Films with (110) faces that contain selenium: electron affinity, minimum direct gap and ionisation energy

Below are the calculated electron affinity, minimum direct gap and ionisation energy of 9 films with (110) faces that contain selenium. All values were obtained with HSE06 in VASP. The geometries used here had been relaxed with PBEsol.

```
crystal            crystal structure                     film  electron affinity (eV)  minimum direct gap (eV)  ionisation energy (eV)
Pb4TeSe2S(110)                  P4mm                    9.2 Å                   3.607                    1.049                    4.60
Pb4Se3S(110)                  P4/mmm                   15.1 Å                   3.498                    1.157                    4.65
TlCuSe2(110)                   I-42d                    8.3 Å                   4.642                    0.760                    5.40
InCuSe2(110)                   I-42d                   10.2 Å                   4.177                    1.471                    5.65
HgSe(110)                zinc blende                   13.1 Å                   4.817                    0.897                    5.71
Hg2SeS(110)                        –    9 Å, S at the surface                   4.684                    1.311                    5.99
GaCuSe2(110)                   I-42d                    5.9 Å                   4.560                    1.811                    6.00
Mg5Zn5Te6Se4(110)                  –  11 Å, Se at the surface                   3.445                    2.611                    6.06
BeSe(110)                zinc blende                    7.3 Å                   3.157                    4.050                    6.64
```

The minimum direct gap is mostly larger where the ionisation energy is higher, though not in every case. TlCuSe2(110) and Pb4TeSe2S(110) run against this tendency: TlCuSe2(110) has the higher ionisation energy (5.40 eV against 4.60 eV), yet its minimum direct gap is smaller (0.760 eV against 1.049 eV). HgSe(110) and Pb4Se3S(110) form a further exception: HgSe(110) has the higher ionisation energy (5.71 eV against 4.65 eV), yet its minimum direct gap is smaller than that of Pb4Se3S(110) (0.897 eV against 1.157 eV). Of the crystals listed, BeSe(110) has the highest ionisation energy (6.64 eV) and Pb4TeSe2S(110) the lowest ionisation energy (4.60 eV). Crystals that contain sulfur, 3 in number, average an ionisation energy of 5.08 eV. The rest average 5.91 eV.